Crystals that contain nitrogen: calculated density and density of states near the Fermi level

The values below are density and density of states near the Fermi level of 9 crystals that contain nitrogen, computed with vdW-DF-cx as implemented in Quantum ESPRESSO. The column for mean atomic mass is derived from the formula alone.

| crystal | density (g/cm³) | DOS within 0.2 eV of the Fermi level (states/eV per atom) | mean atomic mass (u) |
|---|---|---|---|
| La3InN (Pm-3m) | 6.92 | 0.526 | 109.11 |
| TaWN2 (P3m1) | 13.28 | 0.790 | 98.20 |
| Hf3TiN4 (Pm-3m) | 12.10 | 0.367 | 79.92 |
| RuWN2 (P3m1) | 11.58 | 0.569 | 78.23 |
| WMoN2 (P3m1) | 11.02 | 0.652 | 76.95 |
| AlWN2 (P3m1) | 8.94 | 0.666 | 59.71 |
| Zr3TiN4 (Pm-3m) | 6.90 | 0.388 | 47.20 |
| ZrTiN2 (P4/mmm) | 6.43 | 0.410 | 41.78 |
| Al4PN3 (Amm2) | 2.94 | 0.062 | 22.62 |

As a tendency, the mean atomic mass grows with the density across these crystals. RuWN2 has a higher density than La3InN (11.58 g/cm³ against 6.92 g/cm³), yet its mean atomic mass is lower: 78.23 u against 109.11 u.

The heavier atoms of La3InN do not make it the denser crystal, because they take up more room (26.20 Å³ per atom against 11.22 Å³ for RuWN2). Since density is mean atomic mass over volume per atom, this difference in volume decides the comparison. Averaged over the 4 crystals that contain tungsten, the density is 11.21 g/cm³, compared with 7.06 g/cm³ for the rest.